Table of minimum direct gap, electron affinity and ionisation energy for films that contain lithium

This table gives the minimum direct gap, electron affinity and ionisation energy of 7 films that contain lithium as calculated with SCAN in VASP. Lattice and atomic positions were taken from an earlier relaxation carried out with PBE.

\begin{tabular}{lrrrrr}
\hline
crystal & crystal structure & film & minimum direct gap (eV) & electron affinity (eV) & ionisation energy (eV) \\
\hline
LiBiI4(110) & Imma & 12.5 Å & 2.102 & 4.4 & 6.463 \\
Li2ScBiS4(010) & C2/m & 3.8 Å & 3.131 & 2.9 & 6.041 \\
Li2PdH4(101) & I4/mmm & 3.7 Å & 3.038 & 3.0 & 5.892 \\
Li4Cu2Te3(111) & – & 11 Å, Cu at the surface & 1.115 & 4.0 & 5.138 \\
LiBeAs(100) & P4/nmm & 9.4 Å & 1.680 & 3.0 & 4.431 \\
LiZnSb(10-10) & P6\_3mc & 7.7 Å & 0.651 & 3.8 & 4.207 \\
Li2AgSb(100) & Cmcm & 4.0 Å & 0.417 & 2.7 & 3.055 \\
\hline
\end{tabular}

The largest minimum direct gap in this set belongs to Li2ScBiS4(010) (3.131 eV) and the smallest to Li2AgSb(100) (0.417 eV). The minimum direct gap and the ionisation energy move mostly in the same direction: a larger minimum direct gap usually goes with a higher ionisation energy. The tendency does not hold for Li2ScBiS4(010) compared with LiBiI4(110). With 3.131 eV its minimum direct gap is larger than the 2.102 eV of LiBiI4(110), while its ionisation energy of 6.041 eV is lower than 6.463 eV.